This table gives the electron affinity, ionisation energy and band gap of 7 films that contain cadmium. Every value was computed with HSE06@PBE using GPAW 26.7.0. Geometries come from an earlier relaxation with PBEsol.

| crystal | crystal structure | film | electron affinity (eV) | ionisation energy (eV) | band gap (eV) |
|---|---|---|---|---|---|
| SrCdSbF(100) | P4/nmm | 4.4 Å | 3.003 | 3.89 | 0.9 |
| Na2CdSnS4(001) | I-42m | 6.6 Å | 5.663 | 7.11 | 1.5 |
| Cd3Te2Se(100) | I-4m2 | 6.8 Å | 3.646 | 5.71 | 2.1 |
| Zn2CdTe3(100) | I-4m2 | 6.6 Å | 3.439 | 5.61 | 2.2 |
| CdTe(11-20) | wurtzite | 9.2 Å | 3.447 | 5.82 | 2.4 |
| Zn2CdSe3(10-10) | P6_3mc | 7.1 Å | 3.755 | 6.16 | 2.4 |
| CdSe(10-10) | wurtzite | 3.7 Å | 3.588 | 6.13 | 2.5 |

At 5.663 eV, the electron affinity of Na2CdSnS4(001) is the largest listed. SrCdSbF(100) sits at the other end with 3.003 eV. Sorting by ionisation energy shows a tendency: the higher the ionisation energy, the larger the electron affinity, with some departures. Consider CdTe(11-20) and Cd3Te2Se(100). Although the ionisation energy of CdTe(11-20) is higher (5.82 eV against 5.71 eV), its electron affinity is smaller: 3.447 eV against 3.646 eV.